**Table of minimum direct gap, ionisation energy and electron affinity for films that contain arsenic**

I calculated the minimum direct gap, ionisation energy and electron affinity of 7 films that contain arsenic with revPBE, using PySCF, and put the results in the table below. All geometries had been relaxed with PBE before I ran these calculations.

| crystal | crystal structure | film | minimum direct gap (eV) | ionisation energy (eV) | electron affinity (eV) |
|---|---|---|---|---|---|
| GaInAsN(11-20) | P3m1 | 3.8 Å | 1.8 | 5.2 | 3.5 |
| Al2GaAs2P(010) | – | 12 Å, P at the surface | 1.6 | 5.2 | 4.1 |
| AlInAsP(11-20) | P3m1 | 10.3 Å | 1.4 | 5.1 | 3.8 |
| Al2GaAs3(010) | – | 12 Å, As at the surface | 1.6 | 5.0 | 3.8 |
| Al2GaSb2As(11-20) | P3m1 | 6.4 Å | 0.3 | 4.8 | 4.6 |
| InAs(110) | zinc blende | 19.7 Å | 0.3 | 4.7 | 4.3 |
| Al2GaSbAs2(010) | – | 12 Å, Sb at the surface | 1.0 | 4.5 | 3.8 |

I see a tendency for a higher ionisation energy to come with a larger minimum direct gap, with a few entries that don't follow it. One case that doesn't fit is Al2GaSb2As(11-20) compared with Al2GaSbAs2(010). The ionisation energy of Al2GaSb2As(11-20) is 4.8 eV and that of Al2GaSbAs2(010) is 4.5 eV, but the minimum direct gap of Al2GaSb2As(11-20) (0.3 eV) is smaller than the 1.0 eV of Al2GaSbAs2(010).